## Calculated formation energy, density and volume per atom of crystals that contain vanadium

The following 8 crystals that contain vanadium are listed with their formation energy, density and volume per atom, as calculated with MACE-MPA-0 in the program MACE.

| crystal | formation energy (eV/atom) | density (g/cm³) | volume per atom (Å³) |
|---|---|---|---|
| VMoN2 (Pmma) | -0.6455 | 7.7 | 9.5 |
| Nb2VN3 (Immm) | -0.9318 | 7.5 | 10.3 |
| NbV2B3 (P-3m1) | -0.4586 | 5.9 | 10.7 |
| Hf4TaNb2VN8 (Fmm2) | -1.4198 | 11.7 | 11.0 |
| V3Ga (Cmmm) | -0.0774 | 6.8 | 13.7 |
| VPdSi (P4/nmm) | -0.1520 | 7.2 | 14.2 |
| TiV (WC type) | 0.1962 | 5.3 | 15.5 |
| BaSrV2S6 (P-6m2) | -1.3149 | 4.0 | 21.6 |

The highest density in the table belongs to Hf4TaNb2VN8 (11.7 g/cm³), the lowest to BaSrV2S6 (4.0 g/cm³). As a rule, a larger volume per atom goes with a lower density, though the pattern is not strict. Hf4TaNb2VN8 and Nb2VN3 go against this tendency. The volume per atom of Hf4TaNb2VN8 is larger (11.0 Å³ against 10.3 Å³), while its density is higher: 11.7 g/cm³ against 7.5 g/cm³. Hf4TaNb2VN8 is denser than Nb2VN3 even though its atoms take up more room. The reason is the mean atomic mass, which is 77.73 u for Hf4TaNb2VN8 and 46.46 u for Nb2VN3. Since density is this mass divided by the volume per atom, the heavier atoms outweigh the extra volume. On average, the density is 9.0 g/cm³ for the 3 crystals that contain nitrogen and 5.8 g/cm³ for the rest.